The table lists gap between filled and empty levels, distance to the site's neighbours, substitution energy and change in volume per atom for 8 point defects in crystals that contain hydrogen. All values were calculated with r2SCAN in VASP.

```
crystal	crystal structure	defect	gap between filled and empty levels (eV)	mean distance to neighbours (Å)	substitution energy (eV)	change in volume (%)
KHF2	I4/mcm	Rb-doped, cell of 32 atoms	8.0	2.8242	0.1	2.07
BaH2	Pnma	Ca-doped, cell of 24 atoms	3.1	2.6418	0.3	-4.64
CsRbH2	P4/mmm	Ba-doped, cell of 32 atoms	0.0	2.9129	0.9	0.84
CaH2CClO3	C2/m	Sc-doped, cell of 32 atoms	0.7	2.3015	0.9	-3.53
BaScGeH	P-6m2	Cs-doped, cell of 32 atoms	0.0	2.8788	2.2	0.33
GaHO2	Pmn2_1	Sn-doped, cell of 32 atoms	0.0	2.1662	3.1	5.64
CaH2	Pnma	Cu-doped, cell of 24 atoms	0.2	2.2367	3.4	-0.69
LiHF2	R-3m	O-doped, cell of 32 atoms	0.0	1.0411	4.2	0.51
```

Gap between filled and empty levels and substitution energy run in opposite directions, as a rule. A larger gap between filled and empty levels mostly comes with a lower substitution energy. Cu-doped CaH2 and Ba-doped CsRbH2 go against this. Cu-doped CaH2 has the larger gap between filled and empty levels (0.2 eV against 0.0 eV) but the higher substitution energy (3.4 eV against 0.9 eV).